### Computed maximum atomic spin moment and maximum gap near the Fermi level of point defects in crystals that contain oxygen

For 11 point defects in crystals that contain oxygen we computed the maximum atomic spin moment and maximum gap near the Fermi level at the LDA level in GPAW. The results are given in the following table. The geometries come from an earlier relaxation with r2SCAN.

```
crystal     crystal structure                                      defect  max. spin moment of an atom (μB)  max. gap near the Fermi level (eV)
SrRuP2O8                 C2/m                                     12.5% N                             0.528                               0.558
ZnGa2O4                spinel                Ga vacancy, cell of 27 atoms                             0.271                               2.074
Al2Ga2SnO8               C2/m                Ga vacancy, cell of 38 atoms                             0.475                               2.769
Mg4ZnCdO6                P2/m  Mg vacancy (site 2 of 2), cell of 23 atoms                             0.241                               2.289
LiTaO3                    R3c                                     16.7% N                             0.273                               1.927
SiGeO4                     Cm                                       25% B                             0.252                               4.204
BaTiSi3O9               P-6c2            H interstitial, cell of 29 atoms                             0.523                               3.596
HfO2                   P2_1/c                                     12.5% N                             0.240                               2.877
ZrTiPb2O6                Pmm2                                     8.33% F                             0.541                               2.358
Ba2ZnWO6                Fm-3m                  Ta-doped, cell of 40 atoms                             0.055                               2.856
Ca3WO6                 P2_1/c                                    8.33% Cl                             0.509                               2.893
```

In this table there is no clear relation between the maximum gap near the Fermi level and the maximum atomic spin moment. The 3 crystals that contain zinc have a mean maximum atomic spin moment of 0.189 μB, compared with 0.418 μB for the others. For HfO2 with 12.5% N the maximum gap near the Fermi level is 2.877 eV and for Ca3WO6 with 8.33% Cl it is 2.893 eV, which is nearly the same. The maximum atomic spin moments differ clearly, though, at 0.240 μB and 0.509 μB.